The table lists the minimum direct gaps of 10 crystals of space group P3m1 that contain selenium, as calculated with optB88-vdW in SIESTA. The calculations were performed on structures previously relaxed at the rev-vdW-DF2 level. The column of mean atomic masses is taken from the formulas and does not stem from the calculations.

| crystal | mean atomic mass (u) | minimum direct gap (eV) |
|---|---|---|
| Mo4Te7Se | 113 | 0.556 |
| W4Te7Se | 142 | 0.579 |
| WMoTe3Se | 124 | 0.648 |
| W2Mo2Te5Se3 | 120 | 0.730 |
| ScGe2SbSe5 | 79 | 0.754 |
| Mo2Te3Se | 109 | 0.790 |
| WMo3Te2Se6 | 100 | 0.966 |
| ZrPtSe2S2 | 85 | 1.009 |
| PtSnSe2S2 | 89 | 1.155 |
| W3MoSe3S5 | 87 | 1.275 |

The largest minimum direct gap in the table is found for W3MoSe3S5 (1.275 eV), the smallest for Mo4Te7Se (0.556 eV). The mean atomic mass is mostly lower where the minimum direct gap is larger. An exception is formed by PtSnSe2S2 and ScGe2SbSe5: the minimum direct gap of PtSnSe2S2 (1.155 eV) is larger than that of ScGe2SbSe5 (0.754 eV), yet its mean atomic mass (89 u) is higher than that of ScGe2SbSe5 (79 u). For WMoTe3Se relative to Mo4Te7Se, too, the tendency is not observed. With 0.648 eV against 0.556 eV, the minimum direct gap of WMoTe3Se is larger, whereas its mean atomic mass of 124 u is higher than the value of 113 u found for Mo4Te7Se.